## Data brief: minimum optical phonon frequency, elastic constant C33, elastic constant C12 and mean nearest-neighbour distance of crystals that contain cobalt

Below are 12 crystals that contain cobalt with their minimum optical phonon frequency, elastic constant C33, elastic constant C12 and mean nearest-neighbour distance. All values were calculated with EAM using LAMMPS.

```
crystal	structure	min. optical phonon at Γ (cm⁻¹)	C33 (GPa)	C12 (GPa)	mean nearest-neighbour distance (Å)
FeCo3Cu3W	P-4m2	107.4	156.3	188	2.528
FeCo3	P-3m1	84.5	306.7	156	2.511
CoCu2Pt2	R3m	41.8	263.9	153	2.574
Co3Pd2	R-3m	62.7	300.5	142	2.583
Co2PdPt	P4/mmm	96.3	242.4	137	2.614
FeCo4Pt3	I4/mmm	56.3	216.6	136	2.574
Co2NiPd2	R3m	63.1	276.9	132	2.551
Co2CuAg	P3m1	60.8	233.1	120	2.534
CoCu2Pt	R3m	60.9	239.8	118	2.554
Co2Cu	CdI2 type	102.8	276.5	111	2.503
CoNi3Cu4	R3m	48.6	270.1	96	2.510
CoNi2Pd2	I4mm	90.5	187.8	95	2.574
```

The minimum optical phonon frequency does not follow the mean nearest-neighbour distance in any clear way here.